Each row of the table is one of 10 iridium vacancies. The columns hold density of states near the Fermi level, maximum shift of a host atom and outward shift of the neighbours, and these were computed in VASP 6.6.1 with r2SCAN.

| crystal | crystal structure | defect | DOS within 0.4 eV of the Fermi level (states/eV per atom) | max. shift of a host atom (Å) | mean outward shift of neighbours (Å) |
|---|---|---|---|---|---|
| TiIrO4 | P-42_1m | Ir vacancy, cell of 23 atoms | 0.455 | 0.194 | 0.113 |
| SrIr2 | cubic Laves | Ir vacancy, cell of 23 atoms | 0.842 | 0.156 | 0.094 |
| PtIr | R-3m | Ir vacancy, cell of 31 atoms | 1.265 | 0.089 | -0.022 |
| Ti3Ir | Pm-3n | Ir vacancy, cell of 31 atoms | 1.236 | 0.082 | 0.069 |
| TaIr3 | Cu3Au type | Ir vacancy, cell of 31 atoms | 0.443 | 0.069 | -0.025 |
| PtIr7 | Cmmm | Ir vacancy (site 3 of 4), cell of 31 atoms | 1.004 | 0.055 | -0.026 |
| YIr2 | cubic Laves | Ir vacancy, cell of 23 atoms | 0.683 | 0.053 | 0.012 |
| CoIrSi4 | P4/mmm | Ir vacancy, cell of 23 atoms | 0.302 | 0.051 | -0.050 |
| Cu7Ir | P4/mmm | Ir vacancy, cell of 31 atoms | 0.472 | 0.044 | -0.042 |
| Ir | fcc | Ir vacancy, cell of 26 atoms | 0.976 | 0.031 | -0.031 |

For the maximum shift of a host atom, the two ends of the range are the Ir vacancy in TiIrO4 and the Ir vacancy in Ir. The Ir vacancy in TiIrO4 sits at the top with 0.194 Å, and the Ir vacancy in Ir sits at the bottom with 0.031 Å. For most crystals here, the maximum shift of a host atom and the outward shift of the neighbours change in the same direction. A larger maximum shift of a host atom usually comes with a larger outward shift of the neighbours. The tendency does not hold everywhere. Take the Ir vacancy in TaIr3 and the Ir vacancy in YIr2. The maximum shift of a host atom of the Ir vacancy in TaIr3 is 0.069 Å and that of the Ir vacancy in YIr2 is 0.053 Å, so the Ir vacancy in TaIr3 has the larger maximum shift of a host atom. Even so, the outward shift of the neighbours of the Ir vacancy in TaIr3 is smaller than that of the Ir vacancy in YIr2, -0.025 Å compared with 0.012 Å. The Ir vacancy in CoIrSi4 and the Ir vacancy in Ir also go against the tendency. With 0.051 Å, the maximum shift of a host atom of the Ir vacancy in CoIrSi4 is larger than the 0.031 Å of the Ir vacancy in Ir. Its outward shift of the neighbours, however, is smaller, at -0.050 Å compared with -0.031 Å.